Calculated band gaps of crystals of space group P6_3mc

This section reports the band gaps of 12 crystals of space group P6_3mc. The values were computed at the PBE level using CP2K. Each crystal structure had first been relaxed using r2SCAN. The mean atomic mass requires no calculation of the crystal. It is fixed by the composition.

| crystal | mean atomic mass (u) | band gap (eV) |
|---|---|---|
| MgZn4O5 | 37 | 1.06 |
| ScCdGe | 77 | 0.00 |
| NbAlWC | 79 | 0.00 |
| SiGeO4 | 27 | 4.35 |
| HfGeO4 | 53 | 4.63 |
| TaC | 96 | 0.00 |
| ScAuGe | 105 | 0.00 |
| HgS | 116 | 0.00 |
| SiGe | 50 | 0.32 |
| ZrSiC2 | 36 | 0.74 |
| ZnPbSeS | 96 | 0.57 |
| GeSnO4 | 43 | 2.10 |

The table shows a tendency for the mean atomic mass to decrease as the band gap increases. HfGeO4 and ZrSiC2 run against this tendency. HfGeO4 has the larger band gap (4.63 eV against 0.74 eV), yet its mean atomic mass is higher (53 u against 36 u). ZnPbSeS and ScCdGe likewise do not follow the tendency. With 0.57 eV, ZnPbSeS has a larger band gap than ScCdGe, which reaches 0.00 eV. The mean atomic mass of ZnPbSeS is nonetheless higher, at 96 u against 77 u. The mean band gap is 3.04 eV for the 4 crystals that contain oxygen. It is 0.20 eV for all other crystals in the table.